The table lists the gap between filled and empty levels, distance to the site's neighbours and change in volume per atom of 8 point defects in crystals that contain hafnium, which we calculate with PBEsol in VASP.

\begin{tabular}{lrrrrr}
\hline
crystal & crystal structure & defect & gap between filled and empty levels (eV) & mean distance to neighbours (Å) & change in volume (\%) \\
\hline
ZrHfO4 & Pmn2\_1 & Ti-doped, cell of 24 atoms & 2.68 & 1.987 & -2.5 \\
ZrHfTi2O8 & Cm & 16.7\% Pd & 1.65 & 1.999 & 0.5 \\
HfTi3O8 & Cmmm & 6.25\% N & 0.27 & 2.021 & 0.9 \\
Hf2N2O & C2/m & 8.33\% C & 0.18 & 2.186 & 0.6 \\
Hf2FeNiO6 & R3 & 12.5\% Ga & 0.00 & 2.042 & -1.6 \\
Zr3HfO8 & I-42m & Y-doped, cell of 24 atoms & 0.00 & 2.249 & 2.2 \\
HfTi2SiO8 & Pm & 12.5\% F & 0.00 & 2.498 & 7.0 \\
HfSiO4 & I4\_1/amd & Y-doped, cell of 36 atoms & 0.00 & 2.279 & 2.2 \\
\hline
\end{tabular}

Crystals with a larger distance to the site's neighbours mostly have a smaller gap between filled and empty levels. Hf2N2O with 8.33% C and Hf2FeNiO6 with 12.5% Ga go against this tendency: Hf2N2O with 8.33% C has the larger distance to the site's neighbours (2.186 Å against 2.042 Å), yet its gap between filled and empty levels is larger, 0.18 eV against 0.00 eV. Among the crystals that contain zirconium, 3 in all, the mean gap between filled and empty levels is 1.44 eV. For the rest it is 0.09 eV.